The table lists the effective hole mass and band gap of 7 crystals of space group C2, calculated with WC in GPAW. The structures were relaxed beforehand with PBE, a different method. Mean atomic mass is fixed by the formula and is not a result of the calculations.

```
crystal        hole mass (mₑ)  mean atomic mass (u)  band gap (eV)
TiSi2O6                  2.65                    22          4.117
LiTaNbAgO6               2.47                    48          2.299
NaLiTaNbO6               2.01                    40          3.819
Ge2SnO6                  1.99                    40          2.514
Al5Sb2P3                 0.32                    47          1.149
Al5Sb2As2P               0.24                    56          1.159
Al2GaIn3As4P2            0.09                    69          0.442
```

A larger band gap tends to go with a larger effective hole mass. One exception is NaLiTaNbO6 compared with LiTaNbAgO6: a larger band gap (3.819 eV against 2.299 eV), but a smaller effective hole mass (2.01 mₑ against 2.47 mₑ). At 2.65 mₑ, the effective hole mass of TiSi2O6 is the largest in the table. At 0.09 mₑ, that of Al2GaIn3As4P2 is the smallest.